The density, minimum optical phonon frequency and Poisson's ratio listed here for 9 crystals of space group Imm2 that contain sulfur are calculated values. We obtained them with Stillinger-Weber in LAMMPS.

```json
[
  {"crystal": "Cd2HgSeS2", "density (g/cm³)": 6.08, "min. optical phonon at Γ (cm⁻¹)": 77.5, "Poisson's ratio": 0.2703},
  {"crystal": "Zn5TeSe3S", "density (g/cm³)": 5.12, "min. optical phonon at Γ (cm⁻¹)": 56.6, "Poisson's ratio": 0.3201},
  {"crystal": "CdHg4S5", "density (g/cm³)": 7.12, "min. optical phonon at Γ (cm⁻¹)": 50.1, "Poisson's ratio": 0.3212},
  {"crystal": "Zn7SeS6", "density (g/cm³)": 4.26, "min. optical phonon at Γ (cm⁻¹)": 49.0, "Poisson's ratio": 0.3539},
  {"crystal": "CdHg2Te2S", "density (g/cm³)": 7.25, "min. optical phonon at Γ (cm⁻¹)": 48.0, "Poisson's ratio": 0.3275},
  {"crystal": "ZnCd2Hg2S5", "density (g/cm³)": 5.93, "min. optical phonon at Γ (cm⁻¹)": 44.2, "Poisson's ratio": 0.3148},
  {"crystal": "Hg5TeSe3S", "density (g/cm³)": 8.15, "min. optical phonon at Γ (cm⁻¹)": 33.7, "Poisson's ratio": 0.3449},
  {"crystal": "Hg5Te4S", "density (g/cm³)": 8.09, "min. optical phonon at Γ (cm⁻¹)": 33.3, "Poisson's ratio": 0.3549},
  {"crystal": "Hg7SeS6", "density (g/cm³)": 7.78, "min. optical phonon at Γ (cm⁻¹)": 32.7, "Poisson's ratio": 0.3413}
]
```

Of the crystals listed, Hg5TeSe3S has the highest density (8.15 g/cm³) and Zn7SeS6 the lowest (4.26 g/cm³). Across the table, a higher density tends to go with a lower minimum optical phonon frequency. Cd2HgSeS2 and Zn7SeS6 are an example where the tendency fails: the density of Cd2HgSeS2 is higher (6.08 g/cm³ against 4.26 g/cm³), and still its minimum optical phonon frequency, 77.5 cm⁻¹, is higher than the 49.0 cm⁻¹ found for Zn7SeS6. CdHg4S5 and ZnCd2Hg2S5 also go against the tendency. The density of CdHg4S5 is 7.12 g/cm³ and that of ZnCd2Hg2S5 is 5.93 g/cm³, while their minimum optical phonon frequencies are 50.1 cm⁻¹ and 44.2 cm⁻¹, so the minimum optical phonon frequency of CdHg4S5 is higher.